## Computed elastic constant C11, elastic constant C12 and Debye temperature of crystals of two elements

The table lists the elastic constant C11, elastic constant C12 and Debye temperature of 14 crystals of two elements, calculated with PET-MAD-S 1.6+D3(BJ) in UPET.

\begin{tabular}{lrrr}
\hline
crystal & C11 (GPa) & C12 (GPa) & elastic Debye temperature (K) \\
\hline
SrSe (rock salt) & 109 & 14.26 & 277.91 \\
GeC (P3m1) & 408 & 92.02 & 724.63 \\
SnC (zinc blende) & 206 & 103.29 & 465.19 \\
SrO (rock salt) & 187 & 46.15 & 445.87 \\
GaN (wurtzite) & 353 & 130.31 & 623.10 \\
Sn3N4 (Fd-3m) & 282 & 146.34 & 523.91 \\
MgTe (wurtzite) & 53 & 28.84 & 187.89 \\
HgSe (zinc blende) & 56 & 44.50 & 132.49 \\
InSb (wurtzite) & 75 & 34.39 & 193.12 \\
AlN (wurtzite) & 385 & 123.70 & 941.11 \\
CaSe (rock salt) & 120 & 18.08 & 340.04 \\
SrS (rock salt) & 126 & 19.01 & 344.84 \\
SrTe (rock salt) & 88 & 10.99 & 216.13 \\
CaS (rock salt) & 142 & 22.52 & 468.48 \\
\hline
\end{tabular}

Crystals with a higher Debye temperature mostly have a higher elastic constant C11 as well. MgTe and HgSe go the other way. MgTe has the higher Debye temperature, 187.89 K against 132.49 K, and still its elastic constant C11 is lower, 53 GPa against 56 GPa. Moving one element down its group, the Debye temperature falls at each step: SrO 445.87 K, SrS 344.84 K, SrSe 277.91 K, SrTe 216.13 K.